The density of states near the Fermi level and Fermi velocity shown below were not measured but calculated, with r2SCAN in VASP, for 13 crystals of space group Cmmm. The structures used here were not relaxed with the same method but had been relaxed beforehand with PBEsol. The values of mean atomic mass are not outcomes of the calculations but follow from the formula of each crystal.

| crystal | mean atomic mass (u) | DOS within 0.2 eV of the Fermi level (states/eV per atom) | mean Fermi velocity (×10⁵ m/s) |
|---|---|---|---|
| TaW | 182.4 | 0.71 | 6.629 |
| HfTa | 179.7 | 1.51 | 4.360 |
| TaMo | 138.4 | 0.67 | 6.956 |
| Te | 127.6 | 0.52 | 16.544 |
| TiW | 115.9 | 1.28 | 4.323 |
| AlTl | 115.7 | 0.43 | 14.242 |
| TaSi | 104.5 | 0.38 | 8.924 |
| Fe2PdPt | 103.3 | 0.58 | 4.802 |
| Fe2NiPt | 91.4 | 0.58 | 4.904 |
| AlIn | 70.9 | 0.44 | 15.373 |
| AlGe | 49.8 | 0.41 | 14.605 |
| Al3Ag | 47.2 | 0.33 | 11.939 |
| TiSi | 38.0 | 0.52 | 4.886 |

There is a clear inverse trend between the Fermi velocity and the density of states near the Fermi level. On the whole, the crystals with a higher Fermi velocity show a lower density of states near the Fermi level. Not every pair follows the trend, however. Te has a higher Fermi velocity than TaSi, with 16.544 ×10⁵ m/s compared with 8.924 ×10⁵ m/s, but its density of states near the Fermi level of 0.52 states/eV per atom is higher than the 0.38 states/eV per atom of TaSi.

Likewise, TaMo and TiSi do not follow the pattern. With 6.956 ×10⁵ m/s, TaMo has the higher Fermi velocity, compared with 4.886 ×10⁵ m/s for TiSi, and yet the density of states near the Fermi level of TaMo, which is 0.67 states/eV per atom, is higher than that of TiSi, which is 0.52 states/eV per atom. Reading down the column, we find that the Fermi velocity is highest for Te, at 16.544 ×10⁵ m/s, and lowest for TiW, at 4.323 ×10⁵ m/s.